This table covers volume per atom, density and formation energy for 9 crystals that contain carbon. The numbers come from calculations. They were run in SIESTA 5.4.2 with WC. The mean atomic mass comes straight from the chemical formula. It is not part of the calculations.

```
crystal           volume per atom (Å³)  density (g/cm³)  mean atomic mass (u)  formation energy (eV/atom)
SnC2O6 (C2)                        9.8             4.47                    27                       -1.17
SiC (P3m1)                        10.5             3.17                    20                       -0.26
HfTi2C3 (P-3m1)                   10.8             7.95                    52                       -0.97
Mo6C5 (C2/m)                      11.2             8.58                    58                       -0.05
MoSi2C3 (P3m1)                    11.3             4.62                    31                        0.11
Hf2TiC3 (I4/mmm)                  11.6            10.50                    73                       -0.99
Mg2Ag2CS (P4mm)                   17.6             4.84                    51                        0.12
ZrSiGeC (R3m)                     18.5             4.58                    51                        0.00
Si2Ge2SnC (P3m1)                  19.8             4.65                    55                        0.37
```

A larger volume per atom mostly goes with a higher formation energy. The link is not strict. Hf2TiC3 and SiC break this trend. Hf2TiC3 has the larger volume per atom of the two, 11.6 Å³ against 10.5 Å³. Yet its formation energy is lower: -0.99 eV/atom against -0.26 eV/atom. The top value of the volume per atom belongs to Si2Ge2SnC: 19.8 Å³. The bottom value belongs to SnC2O6: 9.8 Å³.

Some crystals in this list exist only on paper. Whether the others can all be made is not shown by these calculations.